The table lists the maximum shift of a host atom and maximum gap near the Fermi level of 13 point defects in crystals that contain tin, as calculated with PBE+D3(BJ) in the unnamed code.

| crystal | crystal structure | defect | max. shift of a host atom (Å) | max. gap near the Fermi level (eV) |
|---|---|---|---|---|
| Zr2TiSnN4Cl4 | Fmm2 | Zr interstitial, cell of 37 atoms | 0.94 | 0.635 |
| ZrHfSn4Se4S8 | Cm | Sn interstitial, cell of 37 atoms | 0.32 | 0.278 |
| HfSnS4 | P-3m1 | Hf-on-Sn antisite, cell of 24 atoms | 0.02 | 0.436 |
| ZnSn3O4 | Pmm2 | O vacancy (next to 4 Sn), cell of 31 atoms | 0.09 | 0.306 |
| SiSnS4 | P-4m2 | Si-on-S antisite (next to 2 Si), cell of 24 atoms | 0.05 | 0.308 |
| PtSnS4 | P2/m | Sn vacancy, cell of 23 atoms | 0.57 | 0.220 |
| HfSn3S8 | Cm | S vacancy (site 1 of 8), cell of 47 atoms | 0.27 | 0.342 |
| GeSn2Se5S | Cm | Se-on-Ge antisite, cell of 36 atoms | 0.10 | 0.307 |
| Zr2Sn2Se5S3 | Cm | Zr vacancy (next to 2 S and 4 Se), cell of 23 atoms | 1.26 | 0.662 |
| Sn2SeS3 | Cm | S vacancy (site 1 of 3), +0.75% biaxial strain in the (100) plane, cell of 35 atoms | 0.78 | 0.232 |
| PtSnSeS3 | P3m1 | Se-on-S antisite (site 2 of 3), −0.8% biaxial strain in the (0001) plane, cell of 24 atoms | 0.07 | 0.536 |
| Pt2SnS6 | P-3m1 | S-on-Sn antisite, cell of 36 atoms | 0.10 | 0.267 |
| MgSnO2 | Pm | Mg vacancy (site 1 of 3), cell of 23 atoms | 1.03 | 0.949 |

At the top of the range in maximum gap near the Fermi level stands the Mg vacancy in MgSnO2 with 0.949 eV. At the bottom stands the Sn vacancy in PtSnS4 with 0.220 eV. Across the table, the maximum shift of a host atom shows no clear dependence on the maximum gap near the Fermi level.